## Table of formation energy, mean nearest-neighbour distance and density, crystals that contain cadmium

The table lists the formation energy, mean nearest-neighbour distance and density of 10 crystals that contain cadmium. All values were calculated with LDA in VASP 6.6.1.

```json
[
  {"crystal": "MgCd3O4", "structure": "P3m1", "formation energy (eV/atom)": -1.62, "mean nearest-neighbour distance (Å)": 2.09, "density (g/cm³)": 6.006},
  {"crystal": "Zn5Cd3S8", "structure": "Pm", "formation energy (eV/atom)": -0.79, "mean nearest-neighbour distance (Å)": 2.33, "density (g/cm³)": 4.648},
  {"crystal": "ZnCd2Se3", "structure": "Cc", "formation energy (eV/atom)": -0.57, "mean nearest-neighbour distance (Å)": 2.48, "density (g/cm³)": 5.771},
  {"crystal": "ZnCd3Te2Se2", "structure": "P3m1", "formation energy (eV/atom)": -0.44, "mean nearest-neighbour distance (Å)": 2.61, "density (g/cm³)": 5.907},
  {"crystal": "ZnCdTeSe", "structure": "R3m", "formation energy (eV/atom)": -0.41, "mean nearest-neighbour distance (Å)": 2.56, "density (g/cm³)": 5.843},
  {"crystal": "RbCd2AsSe", "structure": "I-4m2", "formation energy (eV/atom)": -0.38, "mean nearest-neighbour distance (Å)": 2.71, "density (g/cm³)": 4.841},
  {"crystal": "ZnCdHgTe3", "structure": "Imm2", "formation energy (eV/atom)": -0.28, "mean nearest-neighbour distance (Å)": 2.70, "density (g/cm³)": 6.756},
  {"crystal": "Mg2CdAg", "structure": "Heusler", "formation energy (eV/atom)": -0.20, "mean nearest-neighbour distance (Å)": 2.87, "density (g/cm³)": 6.149},
  {"crystal": "LiCdAu2Pt4", "structure": "Pmmm", "formation energy (eV/atom)": -0.16, "mean nearest-neighbour distance (Å)": 2.72, "density (g/cm³)": 17.509},
  {"crystal": "CdGeN2", "structure": "P3m1", "formation energy (eV/atom)": 0.08, "mean nearest-neighbour distance (Å)": 1.92, "density (g/cm³)": 6.682}
]
```

The density is highest for LiCdAu2Pt4 and lowest for Zn5Cd3S8. The two values are 17.509 g/cm³ and 4.648 g/cm³. In most cases, where the density is higher, the formation energy is higher. Compare MgCd3O4 and RbCd2AsSe. MgCd3O4 has the higher density, 6.006 g/cm³ against 4.841 g/cm³. Its formation energy, −1.62 eV/atom, is still lower than the −0.38 eV/atom of RbCd2AsSe. MgCd3O4 and ZnCd3Te2Se2 have nearly the same density, 6.006 g/cm³ and 5.907 g/cm³. Their formation energy differs clearly: −1.62 eV/atom against −0.44 eV/atom.

LDA usually gives volumes slightly smaller than measured ones. Densities therefore come out slightly too high.